Crystals that contain molybdenum: density and volume per atom

Listed below are 6 crystals that contain molybdenum together with their density and volume per atom, as calculated in VASP 6.6.1 at the PBE level. We include the mean atomic mass for comparison, but it is derived from the formula rather than from the calculations.

| crystal | structure | density (g/cm³) | volume per atom (Å³) | mean atomic mass (u) |
|---|---|---|---|---|
| VMoS4 | P-3m1 | 4.03 | 18.9 | 45.9 |
| CdMo | CsCl type | 9.72 | 17.8 | 104.2 |
| Mo3Si | P6mm | 6.29 | 20.9 | 79.0 |
| Ru2Mo | antifluorite | 9.73 | 16.9 | 99.4 |
| CuMo | P4/mmm | 9.51 | 13.9 | 79.7 |
| Mo2Sn | P6/mmm | 9.53 | 18.0 | 103.5 |

As a general trend, a crystal with a higher mean atomic mass tends to have a higher density too. Compare CdMo with Ru2Mo. The mean atomic mass is 104.2 u for CdMo and 99.4 u for Ru2Mo, so CdMo has the higher mean atomic mass, but its density is lower: 9.72 g/cm³ against 9.73 g/cm³. With mean atomic masses of 79.0 u and 79.7 u, Mo3Si and CuMo are close in this respect, yet the density is 6.29 g/cm³ for the one and 9.51 g/cm³ for the other.